This table gives calculated band gaps for 7 crystals that contain potassium. The method is G0W0@r2SCAN, and the calculations were done in VASP. Relaxation of the structures was done earlier, using r2SCAN. The mean atomic mass is not a calculated result. It follows from the chemical formula.

| crystal | structure | band gap (eV) | mean atomic mass (u) |
|---|---|---|---|
| K2TaNbO6 | Cm | 3.569 | 44.80 |
| KN3 | R-3m | 7.249 | 20.28 |
| K2TaNbO6 | R3m | 3.576 | 44.80 |
| K2TaNbO6 | Fm-3m | 2.989 | 44.80 |
| K2TaNbO6 | P4/mmm | 2.725 | 44.80 |
| K2Mg2SbP | P4mm | 2.271 | 46.59 |
| KInP2S7 | C2 | 3.735 | 40.03 |

In most pairs of crystals, the one with the higher mean atomic mass has the smaller band gap. The band gap ranges from 2.271 eV for K2Mg2SbP to 7.249 eV for KN3.